Comparison of maximum atomic spin moment, maximum gap near the Fermi level and change in volume per atom across point defects in crystals that contain magnesium

Each row gives the calculated maximum atomic spin moment, maximum gap near the Fermi level and change in volume per atom for one of 10 point defects in crystals that contain magnesium. The calculations used PBEsol, run in the unnamed code.

<table>
<tr><th>crystal</th><th>crystal structure</th><th>defect</th><th>max. spin moment of an atom (μB)</th><th>max. gap near the Fermi level (eV)</th><th>change in volume (%)</th></tr>
<tr><td>K2MgH4</td><td>I4/mmm</td><td>5% O, +3.6% biaxial strain in the (001) plane</td><td>0.1</td><td>3.4</td><td>0.0</td></tr>
<tr><td>MgO2</td><td>Pa-3</td><td>B-doped, cell of 48 atoms</td><td>0.1</td><td>2.1</td><td>1.8</td></tr>
<tr><td>Mg2InSbN4</td><td>Pmn2_1</td><td>Na-doped, cell of 64 atoms</td><td>0.2</td><td>0.9</td><td>0.9</td></tr>
<tr><td>Mg7ZnS8</td><td>Cmmm</td><td>Ag-doped, cell of 48 atoms</td><td>0.2</td><td>1.3</td><td>0.2</td></tr>
<tr><td>Mg2SiO4</td><td>P-3m1</td><td>25% In</td><td>0.2</td><td>3.6</td><td>4.0</td></tr>
<tr><td>Mg4ZnO5</td><td>Immm</td><td>N-doped, cell of 50 atoms</td><td>0.4</td><td>2.8</td><td>0.3</td></tr>
<tr><td>MgZnGe2O6</td><td>R3</td><td>Ag-doped, cell of 40 atoms</td><td>0.4</td><td>1.8</td><td>1.8</td></tr>
<tr><td>MgO</td><td>rock salt</td><td>6.25% Au</td><td>0.5</td><td>1.5</td><td>3.5</td></tr>
<tr><td>MgZnO2</td><td>R-3m</td><td>6.25% Au, −1.5% biaxial strain in the (0001) plane</td><td>0.5</td><td>1.0</td><td>0.9</td></tr>
<tr><td>MgZnSi2O6</td><td>R3</td><td>12.5% V</td><td>0.8</td><td>2.3</td><td>1.5</td></tr>
</table>

Within this set, the maximum gap near the Fermi level does not follow the maximum atomic spin moment in any recognizable way. The maximum gap near the Fermi level ranges from 0.9 eV for Na-doped Mg2InSbN4 to 3.6 eV for Mg2SiO4 with 25% In.